Maximum gap near the Fermi level and defect formation energy of point defects in crystals that contain antimony

Below are 8 point defects in crystals that contain antimony. For each, maximum gap near the Fermi level and defect formation energy were calculated with r2SCAN+D3(BJ), using VASP 6.6.1.

\begin{tabular}{lrrrr}
\hline
crystal & crystal structure & defect & max. gap near the Fermi level (eV) & defect formation energy (eV) \\
\hline
Sb4Te3Se3 & P1 & Te-on-Se antisite (site 2 of 3), cell of 30 atoms & 0.244 & 0.17 \\
Bi3Sb3Te5Se4 & Cm & Se interstitial, cell of 31 atoms & 0.425 & 0.74 \\
Sb4Te5Se & C2/m & Te vacancy (site 1 of 3), cell of 29 atoms & 0.325 & 1.50 \\
Sb6Te4Se4S & Cm & Se vacancy (3-fold site), cell of 29 atoms & 0.612 & 1.55 \\
BiSb3Te6 & Cm & Te vacancy (site 5 of 6), cell of 29 atoms & 0.483 & 1.58 \\
Sb6Te8Se & Cm & Te vacancy (site 4 of 5), cell of 29 atoms & 0.305 & 1.58 \\
Bi3SbTe6 & R3m & Te interstitial, cell of 31 atoms & 0.485 & 1.67 \\
Sb2Te3 & R-3m & Te interstitial, cell of 36 atoms & 0.266 & 2.25 \\
\hline
\end{tabular}

The defect formation energy varies without clear relation to the maximum gap near the Fermi level. The Se vacancy in Sb6Te4Se4S has the largest maximum gap near the Fermi level in the table, 0.612 eV. The smallest maximum gap near the Fermi level belongs to the Te-on-Se antisite in Sb4Te3Se3, with 0.244 eV.

All defects are neutral. Energies refer to exchange of atoms with the pure elements.